# Calculated values of c-axis Drude plasma energy, heat capacity at 300 K, entropy at 298 K and linear thermal expansion coefficient at 300 K for elemental crystals

The table lists 8 elemental crystals together with their c-axis Drude plasma energy, heat capacity at 300 K, entropy at 298 K and linear thermal expansion coefficient at 300 K, calculated with PBEsol in VASP.

```
crystal  structure  c-axis Drude plasma energy (eV)  isobaric heat capacity at 300 K (J/(K·mol of atoms))  entropy at 298 K (J/(K·mol of atoms))  linear thermal expansion at 300 K (×10⁻⁶/K)
Ru             hcp                              9.6                                                  23.8                                     27                                         5.83
Tc             hcp                              9.4                                                  24.7                                     33                                         7.03
Pb             hcp                              9.2                                                  26.7                                     63                                        25.63
Ag        P6_3/mmc                              9.0                                                  25.4                                     42                                        16.76
Li             bcc                              6.7                                                  23.5                                     27                                        39.50
Pd             hcp                              6.7                                                  25.8                                     37                                        10.75
La        P6_3/mmc                              4.3                                                  25.8                                     58                                         2.93
Ti          P6/mmm                              3.4                                                  24.2                                     30                                         8.45
```

The highest c-axis Drude plasma energy in the table belongs to Ru, with 9.6 eV, and the lowest to Ti, with 3.4 eV. The c-axis Drude plasma energy gives no reliable indication of the entropy at 298 K in this set.